## Calculated elastic constant C13 and volume per atom for crystals of two elements

The elastic constant C13 and volume per atom of 11 crystals of two elements follow. They were calculated with UPET, using PET-MAD-S 1.6.

```
crystal  structure  C13 (GPa)  volume per atom (Å³)
SrLa       WC type        4.4                42.573
PbSe      wurtzite        9.5                36.016
SiSn5        P-3m1       24.9                32.733
Pb3C         P-4m2       33.9                27.692
InPb2       I4/mmm       36.7                29.765
SnC         P6_3mc       55.1                16.081
Al2S3         R-3c       62.0                17.278
Si5C          P3m1       63.0                16.662
TiAl        P4/mmm       88.0                16.096
ZnO       wurtzite      111.1                11.802
TiO2        rutile      151.1                10.399
```

The largest volume per atom belongs to SrLa, at 42.573 Å³. The smallest volume per atom belongs to TiO2, at 10.399 Å³. In most cases a larger volume per atom goes with a lower elastic constant C13. This is a tendency, not a law. Compare Si5C and SnC. The volume per atom of Si5C is larger: 16.662 Å³ against 16.081 Å³. But its elastic constant C13 is higher: 63.0 GPa against 55.1 GPa. For the 3 crystals that contain lead, the volume per atom averages 31.158 Å³. The remaining crystals average 20.453 Å³.